The table below lists the calculated volume per atom and elastic constant C12 of 8 elemental crystals. All values were obtained with vdW-DF2 in SIESTA 5.4.2.

```
crystal  structure  volume per atom (Å³)  C12 (GPa)
W              bcc                 16.98     188.34
Ta             bcc                 19.07     154.39
Si         diamond                 21.66      42.43
Mg             bcc                 22.65      33.63
Mg             hcp                 22.86      23.79
Sr             fcc                 50.27      19.48
Li             fcc                 19.15      14.39
Sr             bcc                 51.03      12.77
```

Where the volume per atom is larger, the elastic constant C12 is generally lower. The trend fails for Mg (bcc) against Li: Mg (bcc) leads in volume per atom (22.65 Å³ against 19.15 Å³), but its elastic constant C12 is higher (33.63 GPa against 14.39 GPa). Similar volumes per atom of 19.07 Å³ and 19.15 Å³ conceal a clear difference in elastic constant C12 between Ta and Li: 154.39 GPa compared with 14.39 GPa.